For each of 13 lithium-doped crystals, the table gives density of states near the Fermi level and substitution energy. Values are results of PBEsol calculations carried out with Quantum ESPRESSO 7.5.

| crystal | crystal structure | defect | DOS within 0.4 eV of the Fermi level (states/eV per atom) | substitution energy (eV) |
|---|---|---|---|---|
| Ti3Au | Pm-3n | Li-doped, cell of 32 atoms | 1.142 | 3.030 |
| AlGaAu | I-4m2 | Li-doped, +4.5% biaxial strain in the (001) plane, cell of 24 atoms | 0.329 | −0.147 |
| Cs4Au7Sn2 | R-3m | Li-doped, cell of 26 atoms | 0.260 | −0.049 |
| MgAg3 | I4/mmm | Li-doped, cell of 32 atoms | 0.282 | 0.204 |
| Pt | fcc | Li-doped, cell of 27 atoms | 1.341 | −1.649 |
| Cr2CuS4 | spinel | Li-doped, cell of 28 atoms | 0.442 | −1.042 |
| SrCu2As2 | I4/mmm | Li-doped, cell of 25 atoms | 0.346 | −0.904 |
| In4CuAg | I422 | Li-doped, cell of 24 atoms | 0.373 | −0.399 |
| Al4CuRh | I422 | Li-doped, cell of 24 atoms | 0.409 | 0.599 |
| MgCuSn | half-Heusler | Li-doped, cell of 24 atoms | 0.345 | 0.195 |
| Ca3As2P | P-62m | Li-doped, cell of 36 atoms | 0.186 | 1.804 |
| Ba2CuHgO4 | P4/mmm | Li-doped, cell of 32 atoms | 0.079 | −2.119 |
| YAlPd | P-62m | Li-doped, cell of 27 atoms | 0.679 | 2.130 |

No clear relation between the density of states near the Fermi level and the substitution energy is apparent in this table. Of the crystals listed, Li-doped Ti3Au has the highest substitution energy, at 3.030 eV, and Li-doped Ba2CuHgO4 the lowest, at −2.119 eV. Averaged over the 6 crystals that contain copper, the substitution energy is −0.612 eV, against 0.760 eV for the remaining crystals.